### Films with (11-20) faces: calculated minimum direct gap and electron affinity

The table below lists 15 films with (11-20) faces together with their minimum direct gap and electron affinity, all of which were calculated with PBE+D3(BJ) in VASP. The structures used here were not relaxed with the same method but had been relaxed beforehand with r2SCAN.

| crystal | crystal structure | film | minimum direct gap (eV) | electron affinity (eV) |
|---|---|---|---|---|
| Al5SbAs3P(11-20) | R3m | 6.1 Å | 0.18 | 4.96 |
| Ga2BAs3(11-20) | P3m1 | 3.9 Å | 1.71 | 3.75 |
| Hg3TeS2(11-20) | P3m1 | 6.6 Å | 0.83 | 4.49 |
| Cd2PI(11-20) | P3m1 | 8.7 Å | 1.35 | 3.91 |
| AlGa2InSb4(11-20) | R3m | 11.0 Å | 0.60 | 4.00 |
| Al4GaSb5(11-20) | R3m | 8.7 Å | 1.17 | 4.04 |
| GaAs(11-20) | wurtzite | 8.1 Å | 1.55 | 3.73 |
| InN(11-20) | wurtzite | 7.1 Å | 0.62 | 4.78 |
| GaInAs2(11-20) | R3m | 10.4 Å | 0.80 | 4.07 |
| In5Sb2P3(11-20) | R3m | 4.3 Å | 1.65 | 3.63 |
| AlInSbP(11-20) | R3m | 10.8 Å | 0.85 | 4.14 |
| AlGaInAs3(11-20) | P3m1 | 4.1 Å | 1.80 | 3.59 |
| Al4Sb3As(11-20) | R3m | 10.7 Å | 0.99 | 4.31 |
| MgZnSe2(11-20) | P3m1 | 10.4 Å | 2.30 | 3.60 |
| KSrCO3F(11-20) | P-6m2 | 13.1 Å | 3.62 | 1.80 |

The two ends of the table in minimum direct gap are KSrCO3F(11-20), with 3.62 eV, and Al5SbAs3P(11-20), with 0.18 eV, the former having the largest minimum direct gap and the latter the smallest minimum direct gap. A general trend links the two properties, in that a larger minimum direct gap usually comes with a smaller electron affinity. A counterexample is provided by Al4Sb3As(11-20), whose minimum direct gap of 0.99 eV is larger than the 0.60 eV of AlGa2InSb4(11-20), while its electron affinity (4.31 eV) is nevertheless larger than the 4.00 eV of AlGa2InSb4(11-20).